Below are Fermi velocity and density of states near the Fermi level for 6 crystals of two elements. These are calculated values, obtained with LDA in FLEUR. Structures were taken from an earlier relaxation with r2SCAN+rVV10. Mean atomic masses are given from the formula and are not calculation results.

```
crystal,structure,mean Fermi velocity (×10⁵ m/s),DOS within 0.2 eV of the Fermi level (states/eV per atom),mean atomic mass (u)
MoTe2,CdI2 type,3.2,0.4,117.05
CuSe,P4/nmm,4.5,0.7,71.26
MoS2,R-3m,3.3,0.5,53.36
ZnS,rock salt,3.8,0.3,48.72
CuO,P4/nmm,5.0,0.5,39.77
BS,NiAs type,10.4,0.2,21.44
```

The Fermi velocity and the mean atomic mass tend to move in opposite directions in this table. The tendency does not hold for CuSe and MoS2. Here CuSe has the higher Fermi velocity, 4.5 ×10⁵ m/s against 3.3 ×10⁵ m/s, but a higher mean atomic mass, 71.26 u against 53.36 u. Of all crystals listed, BS has the highest Fermi velocity (10.4 ×10⁵ m/s) and MoTe2 the lowest (3.2 ×10⁵ m/s).